**Calculated mean nearest-neighbour distance and surface energy of films that contain nitrogen**

This table holds calculated mean nearest-neighbour distance and surface energy for 13 films that contain nitrogen. The calculations were done in UPET 0.3.1 at the PET-MAD-S 1.6+D3(BJ) level.

| crystal | crystal structure | film | mean nearest-neighbour distance (Å) | surface energy (J/m²) |
|---|---|---|---|---|
| Sc4InN5(100) | C2/m | 18.4 Å | 2.154 | 3.9 |
| YSc2Al2N5(100) | C2/m | 18.4 Å | 2.040 | 3.5 |
| YSc2InN4(010) | C2/m | 4.9 Å | 2.145 | 2.9 |
| Y2ScAlN4(010) | C2/m | 8.1 Å | 2.090 | 2.6 |
| InAlN2(11-20) | P3m1 | 5.0 Å | 1.895 | 1.9 |
| ScN(001) | rock salt | 20.3 Å | 2.210 | 1.8 |
| ScAlN2(110) | P4/mmm | 6.4 Å | 2.061 | 1.6 |
| Sc3AlInN5(010) | Cm | 6.7 Å | 2.128 | 1.6 |
| Si2CN4(100) | Aea2 | 11.1 Å | 1.474 | 1.5 |
| TaNO(001) | C2/m | 19.2 Å | 1.935 | 1.4 |
| NaLi2Sc3N3Cl3(010) | Cm | 5.0 Å | 2.087 | 1.3 |
| Sr4MgZnN4(100) | Cmmm | 8.1 Å | 2.155 | 0.7 |
| Al2PN(11-20) | P3m1 | 3.5 Å | 1.902 | 0.6 |

For this set of crystals, the surface energy and the mean nearest-neighbour distance appear to vary independently of each other. If we separate the 3 crystals that contain yttrium from the rest, their mean surface energy is 3.0 J/m², against 1.6 J/m² for the rest.